## On the mean nearest-neighbour distance, minimum direct gap and electron affinity of films with (11-20) faces

The 8 films with (11-20) faces in the following table are characterised by their mean nearest-neighbour distance, minimum direct gap and electron affinity, each value being the result of a calculation with PBEsol in Quantum ESPRESSO.

| crystal | crystal structure | film | mean nearest-neighbour distance (Å) | minimum direct gap (eV) | electron affinity (eV) |
|---|---|---|---|---|---|
| Al2O3(11-20) | R3m | 4.5 Å | 1.774 | 3.09 | 3.549 |
| AlAs(11-20) | wurtzite | 4.0 Å | 2.402 | 2.06 | 3.777 |
| Sc2Al5In3N10(11-20) | – | 8 Å, Sc at the surface | 1.918 | 1.69 | 2.650 |
| SrMoSnO6(11-20) | P312 | 10.7 Å | 1.952 | 1.59 | 5.355 |
| CdHg4Te5(11-20) | R3m | 4.6 Å | 2.749 | 1.39 | 3.683 |
| LiScTe2(11-20) | R3m | 6.9 Å | 2.677 | 1.10 | 4.173 |
| GaIn4SbAs4(11-20) | R3m | 8.6 Å | 2.588 | 0.83 | 4.008 |
| In5Sb2As3(11-20) | R3m | 6.6 Å | 2.670 | 0.56 | 4.513 |

The minimum direct gaps range from 0.56 eV for In5Sb2As3(11-20) up to 3.09 eV for Al2O3(11-20). Comparing the minimum direct gap with the mean nearest-neighbour distance, one finds that a larger minimum direct gap goes with a smaller mean nearest-neighbour distance in most of the table.

A departure from this tendency is seen for CdHg4Te5(11-20) and GaIn4SbAs4(11-20). Of the two, CdHg4Te5(11-20) has the larger minimum direct gap, 1.39 eV compared with 0.83 eV, whereas its mean nearest-neighbour distance, 2.749 Å, is larger than the 2.588 Å of GaIn4SbAs4(11-20). Grouping the crystals shows a mean minimum direct gap of 2.28 eV for the 3 that contain aluminium, set against 1.09 eV for all the others.